Listed below are 7 films that contain gold. For each, the surface energy and work function were obtained by calculation with r2SCAN in GPAW.

```
crystal       crystal structure    film  surface energy (J/m²)  work function (eV)
CuAu3(111)           Cu3Au type  11.5 Å                  0.979                 5.1
GaAu(001)                  Pnma   9.4 Å                  0.977                 4.3
Ag5Au4(110)              I4/mmm  18.3 Å                  0.943                 4.7
Li2GaAu(110)              F-43m   4.4 Å                  0.757                 3.2
CaCdAu2(110)            Heusler   7.3 Å                  0.682                 3.6
AuSn(110)                P4/mmm   4.9 Å                  0.391                 4.4
AuW(110)              CsCl type  18.1 Å                 -0.779                 5.0
```

With respect to the surface energy, the extremes are CuAu3(111) at 0.979 J/m² and AuW(110) at -0.779 J/m². No systematic dependence of the work function on the surface energy can be discerned among the crystals listed.